**Calculated formation energy and density of states near the Fermi level of crystals of space group R-3m**

This table covers 12 crystals of space group R-3m. Their formation energy and density of states near the Fermi level were calculated with LDA using Quantum ESPRESSO. Only the formula is needed for the mean atomic mass, which is therefore not a result of the calculations.

| crystal | formation energy (eV/atom) | mean atomic mass (u) | DOS within 0.2 eV of the Fermi level (states/eV per atom) |
|---|---|---|---|
| Hf3TiC4 | -0.97 | 79 | 0.1 |
| HfTaC2 | -0.90 | 96 | 0.3 |
| Ta4NbC5 | -0.67 | 88 | 0.3 |
| Nb4CrN5 | -1.26 | 49 | 0.5 |
| AuPt | 0.02 | 196 | 0.6 |
| Cd4Te3Se | -0.29 | 114 | 0.4 |
| Al5Ni2 | -0.27 | 36 | 0.4 |
| Y5P2N3 | -1.80 | 55 | 0.2 |
| Fe2Ni3 | 0.00 | 58 | 1.6 |
| Zr2Hf3N5 | -2.20 | 79 | 0.3 |
| TiWC2 | -0.53 | 64 | 0.3 |
| MnCdTeSe | -0.11 | 93 | 0.5 |

Of the crystals listed, AuPt has the highest formation energy, 0.02 eV/atom, and Zr2Hf3N5 the lowest, -2.20 eV/atom. Crystals with a higher density of states near the Fermi level tend to have a higher formation energy as well. Nb4CrN5 runs against this tendency: its density of states near the Fermi level of 0.5 states/eV per atom is higher than that of TiWC2 (0.3 states/eV per atom), yet its formation energy, -1.26 eV/atom, is lower than the -0.53 eV/atom of TiWC2.